Calculated band gap and formation energy for crystals of space group Ima2

The table below holds band gap and formation energy for 10 crystals of space group Ima2. All values were calculated with LDA using GPAW.

```
crystal   band gap (eV)  formation energy (eV/atom)
InAlSb2            0.59                       -0.12
GaAlSb2            0.38                       -0.14
ZrHfIn             0.00                       -0.17
Ga2AsP             1.02                       -0.34
ZrHfGa             0.00                       -0.47
Cs2FeAsI           0.00                       -0.49
Cs2CoAsI           0.00                       -0.52
Cs2NiAsI           0.00                       -0.61
Cs2MgAsI           1.03                       -0.95
MgZnO2             1.93                       -2.29
```

The table gives no clear link between formation energy and band gap.